**Minimum direct gap and ionisation energy computed for films that contain oxygen**

The following table gives calculated minimum direct gap and ionisation energy for 11 films that contain oxygen. The calculations used PBEsol and were carried out with CP2K 2026.2.

```
crystal                crystal structure                   film  minimum direct gap (eV)  ionisation energy (eV)
YAsO4(110)                      I4_1/amd                  5.0 Å                     3.30                     7.6
SnSiO4(010)                         Cmmm                 12.9 Å                     1.46                     7.5
SrCaTi2O6(100)                     I-42m                 10.8 Å                     2.61                     6.5
Sr2TiSnO6(100)                      I4/m                  8.4 Å                     2.36                     6.3
TiSiO4(110)                         Imm2                 14.6 Å                     0.84                     6.2
BaSrZrTiO6(100)                      I-4                 11.4 Å                     2.88                     6.2
NbCoO4(110)                         C2/m                  3.6 Å                     0.47                     5.9
LuScO3(001)                         C2/m                  5.9 Å                     3.64                     5.9
ZrCu2WO6(11-20)                      R-3                  5.2 Å                     1.72                     5.8
Rb3Sr3C3S2O7F3(11-20)                  –  8 Å, S at the surface                     3.22                     5.2
ScZnAlO4(11-20)                      R3m                  8.1 Å                     2.49                     5.0
```

The ionisation energy does not follow the minimum direct gap in any evident way within this set. Within the table, the minimum direct gap is largest for LuScO3(001), at 3.64 eV, and smallest for NbCoO4(110), at 0.47 eV.